The table below lists the maximum gap near the Fermi level and maximum atomic spin moment of 12 point defects in crystals that contain oxygen, calculated with vdW-DF2 in SIESTA 5.4.2. The crystal structures were relaxed beforehand with PBEsol.

```
crystal,crystal structure,defect,max. gap near the Fermi level (eV),max. spin moment of an atom (μB)
CdSnO3,Pnma,"Cu-doped, cell of 40 atoms",0.39,0.6
BaNiO3,P6_3mc,"Cu-doped, cell of 30 atoms",0.60,0.4
ZrHf2TiO8,Pm,"Hf vacancy (site 1 of 2), cell of 23 atoms",1.41,0.9
ScGa2InO6,R3,"Pb-doped, cell of 40 atoms",1.50,0.2
LaTa3O9,C2/m,"N-doped, cell of 26 atoms",1.56,0.7
SiGeN2O,Cm,"P-doped, cell of 30 atoms",1.61,0.7
BaO2,I4/mmm,"Lu-doped, cell of 24 atoms",1.91,0.5
SnC3O8,C2,"B-doped, cell of 24 atoms",2.51,0.2
ZnSiO3,C2/m,"Zn vacancy, cell of 29 atoms",3.41,0.3
Mg2TiO4,spinel,3.12% Cl,3.43,0.6
ZrO2,P4_2/nmc,12.5% Ta,3.86,0.6
Al2O3,C2/m,"Al vacancy (6-fold site), cell of 29 atoms",5.07,0.5
```

Within this set, the maximum atomic spin moment shows no evident dependence on the maximum gap near the Fermi level. Of the crystals in the table, the Al vacancy in Al2O3 has the largest maximum gap near the Fermi level (5.07 eV) and Cu-doped CdSnO3 the smallest (0.39 eV).